### Densities of states near the Fermi level across crystals of space group P3m1

For 14 crystals of space group P3m1 we have calculated the densities of states near the Fermi level with PBE, and the runs were done in CP2K. The results are tabulated below. These runs used structures relaxed previously with PBEsol. Mean atomic masses are worked out from the formulae alone and are not part of the computed results.

| crystal | DOS within 0.2 eV of the Fermi level (states/eV per atom) | mean atomic mass (u) |
|---|---|---|
| InAuPdSn | 0.500 | 134.2 |
| WMoB | 0.401 | 96.9 |
| Ta2CrWP4 | 0.513 | 90.2 |
| Ta2VWP4 | 0.320 | 90.1 |
| ZrHf2MoN4 | 0.383 | 75.0 |
| TaSiN2 | 0.685 | 59.3 |
| ZnCd2SnO4 | 0.093 | 59.1 |
| SnGeSiC | 0.057 | 57.9 |
| Ge3C | 0.138 | 57.5 |
| RuMo3CN3 | 0.631 | 55.4 |
| MnCrGeP | 0.801 | 52.6 |
| ZrSi2Ge2C | 0.463 | 50.8 |
| Ga3PN2 | 0.067 | 44.7 |
| Si3Ge2C | 0.127 | 40.3 |

The highest density of states near the Fermi level in the table belongs to MnCrGeP (0.801 states/eV per atom), and the lowest to SnGeSiC (0.057 states/eV per atom). Sorting by density of states near the Fermi level does not bring the mean atomic mass into any recognisable order here.